**Table of crystals that contain sulfur with volume per atom and maximum zone-centre phonon frequency without LO shift**

The table lists volume per atom and maximum zone-centre phonon frequency without LO shift for 9 crystals that contain sulfur. We compute all values with PET-OMat-S in UPET 0.3.1.

```
crystal             volume per atom (Å³)  max. phonon at Γ, no LO shift (cm⁻¹)
SnPb4Se2S3 (I4mm)                  27.92                                 200.0
CdPbSeS (P6_3mc)                   29.82                                 207.2
Cd2Hg2SeS3 (P3m1)                  27.50                                 270.6
Ga2Cu2Te3S (C2)                    25.66                                 277.4
GaAgTeS (Aem2)                     26.87                                 315.5
MgZnCd2S4 (Cm)                     23.84                                 331.5
MgCuS2 (P-4m2)                     20.39                                 335.9
Mg5TeSe2S2 (I-4m2)                 26.67                                 343.9
W2TeS6O3 (Cmmm)                    23.40                                 616.5
```

The volume per atom spans from 20.39 Å³ for MgCuS2 to 29.82 Å³ for CdPbSeS. We see a general tendency for a larger volume per atom to go with a lower maximum zone-centre phonon frequency without LO shift. Compare Mg5TeSe2S2 with MgZnCd2S4: the volume per atom of Mg5TeSe2S2 is larger (26.67 Å³ against 23.84 Å³), and still its maximum zone-centre phonon frequency without LO shift is higher, at 343.9 cm⁻¹ against 331.5 cm⁻¹. The 4 crystals that contain selenium have a mean volume per atom of 27.98 Å³. The others average 24.03 Å³.